Computed values of minimum direct gap and electron affinity for films that contain nitrogen

The table below lists the minimum direct gap and electron affinity of 6 films that contain nitrogen, all of which I calculated with PBEsol in VASP.

| crystal | crystal structure | film | minimum direct gap (eV) | electron affinity (eV) |
|---|---|---|---|---|
| LaCN2Cl(010) | P2_1/m | 4.0 Å | 3.68 | 2.81 |
| BN(11-20) | wurtzite | 5.1 Å | 3.84 | 2.78 |
| YScAl2N4(11-20) | R-3m | 4.7 Å | 0.42 | 3.10 |
| NaLi2Sc3N3Cl3(010) | Cm | 10.0 Å | 2.47 | 2.18 |
| AlGaPN(11-20) | P3m1 | 6.9 Å | 1.51 | 3.76 |
| InAlN2(11-20) | R3m | 5.0 Å | 0.66 | 4.43 |

In general I found that a larger minimum direct gap goes together with a smaller electron affinity, but not in every case. For LaCN2Cl(010) and NaLi2Sc3N3Cl3(010), the relation is reversed. The minimum direct gap of LaCN2Cl(010) is larger (3.68 eV against 2.47 eV), but its electron affinity is larger (2.81 eV against 2.18 eV). Of all the crystals in the table, InAlN2(11-20) has the largest electron affinity (4.43 eV) and NaLi2Sc3N3Cl3(010) the smallest (2.18 eV). Averaged over the 3 crystals that contain aluminium, the electron affinity is 3.76 eV. For the remaining crystals the average is 2.59 eV.